We calculated density and lattice parameter a for 8 crystals of space group P-6m2 that contain bromine with r2SCAN+rVV10, running VASP. The values follow.

| crystal | density (g/cm³) | a (Å) |
|---|---|---|
| TiPBr | 3.81 | 3.650 |
| ScPbPBr2 | 4.03 | 4.261 |
| ScPbSbBr2 | 4.06 | 4.622 |
| ScPbAsBr2 | 4.22 | 4.354 |
| Ga2BrN | 4.60 | 3.283 |
| VMoP2Br2 | 4.75 | 3.485 |
| In2BrN | 5.18 | 3.601 |
| ScV2BrN2 | 5.44 | 3.105 |

The lattice parameter a is largest for ScPbSbBr2 and smallest for ScV2BrN2. A larger lattice parameter a tends to go with a lower density, with some exceptions.

ScPbSbBr2 and TiPBr go against this tendency. The lattice parameter a of ScPbSbBr2 is 4.622 Å and that of TiPBr is 3.650 Å, but the density of ScPbSbBr2, 4.06 g/cm³, is higher than that of TiPBr, 3.81 g/cm³. For ScPbPBr2 4.261 Å, ScPbAsBr2 4.354 Å, ScPbSbBr2 4.622 Å, which differ only in one element from the same group, the lattice parameter a rises steadily.